Calculated density and mean nearest-neighbour distance of crystals of space group P3m1 that contain nitrogen

Below are 10 crystals of space group P3m1 that contain nitrogen with their density and mean nearest-neighbour distance. All values were calculated with PBE+D3 in VASP 6.6.1.

```
crystal,density (g/cm³),mean nearest-neighbour distance (Å)
Al2PN,2.7,2.03
Al6PN5,3.1,1.93
MgGeN2,4.3,1.88
AlGaAsN,4.6,2.07
GaAlN2,4.7,1.92
Ga2PN,4.8,2.08
Ga2AsN,5.6,2.11
Ga6PN5,5.6,1.99
Ga2SbN,5.9,2.16
In6PN5,6.3,2.21
```

Of all the crystals here, In6PN5 has the largest mean nearest-neighbour distance (2.21 Å) and MgGeN2 the smallest (1.88 Å). On the whole, crystals with a larger mean nearest-neighbour distance also have a higher density, though not without exceptions. There are exceptions, such as Al2PN compared with GaAlN2. The mean nearest-neighbour distance is larger for Al2PN, at 2.03 Å rather than 1.92 Å, and yet the density is lower, at 2.7 g/cm³ rather than 4.7 g/cm³. Replacing one element by the next one down its group raises the mean nearest-neighbour distance at each step: Ga2PN 2.08 Å, Ga2AsN 2.11 Å, Ga2SbN 2.16 Å. Al6PN5 and GaAlN2 have almost the same mean nearest-neighbour distance (1.93 Å and 1.92 Å), but their density differs clearly (3.1 g/cm³ against 4.7 g/cm³).